Density and volume per atom calculated for crystals that contain antimony

The density and volume per atom of 10 crystals that contain antimony, calculated at the r2SCAN level with VASP, are listed in the table. The mean atomic mass column is determined by the formula of each crystal, not by the calculations.

```
crystal    structure  mean atomic mass (u)  density (g/cm³)  volume per atom (Å³)
SbP      zinc blende                  76.4             4.05                 31.30
GaSb     zinc blende                  95.7             5.51                 28.84
SbS             R-3m                  76.9             5.64                 22.65
Ga3Sb2N         P3m1                  77.8             5.65                 22.87
In4Sb3N         P3m1                 104.8             5.80                 29.99
CuSb     zinc blende                  92.7             6.31                 24.39
CuSb            Imm2                  92.7             6.31                 24.39
NbSb2           C2/m                 112.1             8.13                 22.89
MoSb2         P6/mmm                 113.2             8.57                 21.93
PtSb       NiAs type                 158.4            12.60                 20.88
```

The upper end of the volume per atom range is occupied by SbP (31.30 Å³) and the lower end by PtSb (20.88 Å³). A broad inverse correlation between density and volume per atom is observed, with a higher density mostly going together with a smaller volume per atom.

One counterexample is found in CuSb (zinc blende), whose density is higher than that of SbS (6.31 g/cm³ against 5.64 g/cm³) while its volume per atom is larger (24.39 Å³ against 22.65 Å³). CuSb (zinc blende) is found to be denser than SbS, although its volume per atom is larger. This is explained by the heavier atoms of CuSb (zinc blende), with a mean atomic mass of 92.7 u against 76.9 u.